Calculations with MACE-MPA-0 in MACE yielded the lattice parameters a of 11 crystals of space group P4/mbm that contain oxygen, which are listed below. Unlike the other columns, the mean atomic mass is determined by the formula alone and is not a result of the calculations.

| crystal | a (Å) | mean atomic mass (u) |
|---|---|---|
| NaSbO3 | 5.467 | 38.55 |
| NaTaO3 | 5.551 | 50.39 |
| Sr2TiIrO6 | 5.565 | 51.13 |
| AgNbO3 | 5.621 | 49.75 |
| Sr2TiSnO6 | 5.655 | 43.78 |
| Sr2ZrTiO6 | 5.700 | 41.03 |
| SrSnO3 | 5.741 | 50.87 |
| NbRuPb2O6 | 5.743 | 70.44 |
| SnPbO3 | 5.769 | 74.78 |
| Sr2HfSnO6 | 5.769 | 56.84 |
| HfPbO3 | 5.826 | 86.74 |

Of all entries, HfPbO3 shows the largest lattice parameter a, 5.826 Å, and NaSbO3 the smallest, 5.467 Å. The lattice parameter a tends to be larger where the mean atomic mass is higher, although the trend is not strict. Not all crystals follow this pattern. The mean atomic mass is higher for NaTaO3 (50.39 u) than for Sr2ZrTiO6 (41.03 u), whereas the lattice parameter a of NaTaO3 (5.551 Å) is smaller than that of Sr2ZrTiO6 (5.700 Å). Sr2TiIrO6 and Sr2TiSnO6 likewise do not follow the tendency. With 51.13 u, the mean atomic mass of Sr2TiIrO6 is higher than the 43.78 u of Sr2TiSnO6, but its lattice parameter a (5.565 Å) is smaller than that of Sr2TiSnO6 (5.655 Å). Separating the 3 crystals that contain lead from the others gives mean values of the lattice parameter a of 5.779 Å and 5.634 Å, respectively.

Whether each of these crystals can actually be prepared lies outside the scope of such calculations, and several of them are known only as hypothetical structures.